Crystals that contain oxygen: band gap and effective hole mass

For 6 crystals that contain oxygen, the band gap and effective hole mass given below were calculated with SCAN using VASP. The column for mean atomic mass reflects the formula alone, not the calculations.

```
crystal	structure	band gap (eV)	mean atomic mass (u)	hole mass (mₑ)
SiO2	I4_1/amd	7.16	20	2.417
LiInO2	I4_1/amd	2.50	38	0.946
ZrO2	Pbcn	4.86	41	2.037
HfGeO4	P2_1/c	3.18	53	1.818
Sr2TaBiO6	C2/m	2.62	66	0.473
Ba3SnO4	Amm2	1.98	74	0.704
```

SiO2 has the largest band gap in the table, at 7.16 eV, and Ba3SnO4 the smallest, at 1.98 eV. Effective hole mass and band gap tend to rise together, a larger effective hole mass mostly going with a larger band gap. The tendency does not hold for LiInO2 and Sr2TaBiO6: the effective hole mass of LiInO2 is larger (0.946 mₑ against 0.473 mₑ), while its band gap is smaller (2.50 eV against 2.62 eV).